**Crystals that contain oxygen, minimum direct gap and volume per atom**

For 12 crystals that contain oxygen I calculated the minimum direct gap and volume per atom with PBE, using VASP. The results are in the table below.

| crystal | minimum direct gap (eV) | volume per atom (Å³) |
|---|---|---|
| YAl2InO6 (R32) | 2.23 | 10.334 |
| LaAl2SbO6 (R3) | 3.38 | 11.242 |
| Lu4Ti3O12 (R-3) | 2.65 | 11.263 |
| NbO2 (I4_1/a) | 0.53 | 11.877 |
| LaLu2AlO6 (Amm2) | 3.64 | 13.105 |
| MgHfIn2O6 (P-6m2) | 0.36 | 13.118 |
| WSiSnO6 (R3) | 1.75 | 13.335 |
| Ba2Li2Mg2O5 (P-3m1) | 1.99 | 13.502 |
| Zr2HfGeO8 (Cm) | 3.70 | 13.602 |
| CrWO6 (Cmm2) | 0.88 | 13.625 |
| W3MoO12 (Pmmm) | 0.40 | 14.052 |
| TiSiO4 (C222_1) | 3.81 | 19.458 |

Of all entries, TiSiO4 has the largest volume per atom, at 19.458 Å³, and YAl2InO6 has the smallest, at 10.334 Å³. In this set, minimum direct gap and volume per atom do not seem to be related in any clear way. The 3 crystals that contain aluminium have a mean volume per atom of 11.560 Å³. The others average 13.759 Å³.